What follows is a table of linear thermal expansion coefficient at 300 K, shear modulus and lattice parameter a for 10 crystals with the rock-salt structure, computed with PET-OMAD-S in UPET 0.3.1.

```
crystal  linear thermal expansion at 300 K (×10⁻⁶/K)  shear modulus (GPa)  a (Å)
VC                                              8.04                  177   4.12
YN                                              9.21                  121   4.85
TiB                                             6.66                   65   4.49
YP                                             10.52                   57   5.60
LiF                                            32.94                   56   4.00
BaSe                                           15.09                   21   6.56
KF                                             38.35                   18   5.31
InTe                                           24.22                   17   6.15
CsF                                            36.84                   11   5.95
TlBr                                           31.54                    7   6.56
```

KF has the largest linear thermal expansion coefficient at 300 K here (38.35 ×10⁻⁶/K), and TiB the smallest (6.66 ×10⁻⁶/K). There is a tendency for shear modulus and linear thermal expansion coefficient at 300 K to move in opposite directions: where the shear modulus is higher, the linear thermal expansion coefficient at 300 K is usually smaller. An exception shows up with KF, whose shear modulus of 18 GPa is higher than that of TlBr (7 GPa). Its linear thermal expansion coefficient at 300 K, 38.35 ×10⁻⁶/K, is nonetheless larger than the 31.54 ×10⁻⁶/K of TlBr.